Substitution energy and maximum gap near the Fermi level across point defects in crystals that contain scandium

For 10 point defects in crystals that contain scandium, the table gives the substitution energy and maximum gap near the Fermi level as calculated with PBEsol in VASP.

| crystal | crystal structure | defect | substitution energy (eV) | max. gap near the Fermi level (eV) |
|---|---|---|---|---|
| ScAl5N6 | C2/m | S-doped, cell of 36 atoms | 4.763 | 2.573 |
| Sc2AlN3 | Immm | Ca-doped, cell of 30 atoms | 3.655 | 0.608 |
| ScAlO3 | R3c | Mg-doped, cell of 40 atoms | 3.480 | 4.666 |
| Sc2AlInN4 | I4/mmm | S-doped, cell of 32 atoms | 1.806 | 0.487 |
| Sc3Zn2InO8 | Cm | Ti-doped, cell of 28 atoms | 1.341 | 2.324 |
| Y2ScInN4 | I-4m2 | Sn-doped, cell of 32 atoms | 0.501 | 0.789 |
| NaScO2 | R-3m | Sr-doped, +4.5% biaxial strain in the (0001) plane, cell of 28 atoms | 0.069 | 3.849 |
| ScGaCu2O4 | P-3m1 | Si-doped, cell of 32 atoms | −0.152 | 0.676 |
| ScV2AgO7 | C2 | Nb-doped, cell of 33 atoms | −0.722 | 1.803 |
| Sc3Ga2InN6 | Cm | Si-doped, cell of 48 atoms | −1.071 | 1.330 |

- Of all crystals listed, S-doped ScAl5N6 shows the highest substitution energy, at 4.763 eV, while Si-doped Sc3Ga2InN6 shows the lowest, at −1.071 eV.
- No consistent trend links the substitution energy to the maximum gap near the Fermi level among the crystals listed.
- For the 4 crystals that contain aluminium, we find a mean substitution energy of 3.426 eV. The remaining crystals average −0.006 eV.